We report calculated effective electron mass, formation energy and band gap for 17 crystals of space group C2. Calculations used PBEsol in VASP 6.6.1.

```
crystal        electron mass (mₑ)  formation energy (eV/atom)  band gap (eV)
ScAlSi2O7                    1.50                      −3.111          4.683
Sc2GaInSi4O14                0.56                      −2.816          3.852
Al2BBiO6                     0.84                      −2.410          3.517
Al3BiO6                      0.65                      −2.517          3.504
Pb3As2O8                     1.22                      −1.362          3.274
Na4TiSnO6                    0.77                      −2.131          2.996
Lu2NbVO8                     2.62                      −3.138          2.612
KCuH2O2                      0.86                      −0.996          2.292
MgGa2Se2S2                   0.21                      −0.837          2.216
Li2Ga2TeO3                   0.34                      −1.599          1.881
HfTiSe2S2                    1.28                      −0.989          1.286
Zn2BeHgTe4                   0.09                      −0.293          0.932
ZrSnSe2S2                    0.68                      −0.650          0.926
AlGaCu2Se2S2                 0.13                      −0.621          0.885
Zn2GaIn3Te8                  0.10                      −0.317          0.856
MgHg2Se3                     0.41                      −0.494          0.733
Ga3In5Se8                    0.29                      −0.403          0.370
```

A larger effective electron mass is mostly accompanied by a lower formation energy. Compared with Sc2GaInSi4O14, HfTiSe2S2 has a larger effective electron mass (1.28 mₑ against 0.56 mₑ), while its formation energy is higher (−0.989 eV/atom against −2.816 eV/atom). The tendency is also broken by Pb3As2O8 relative to Al3BiO6: effective electron mass of 1.22 mₑ against 0.65 mₑ, but formation energy of −1.362 eV/atom against −2.517 eV/atom, so the formation energy of Pb3As2O8 is higher despite its larger effective electron mass. The largest effective electron mass is found for Lu2NbVO8, the smallest effective electron mass for Zn2BeHgTe4.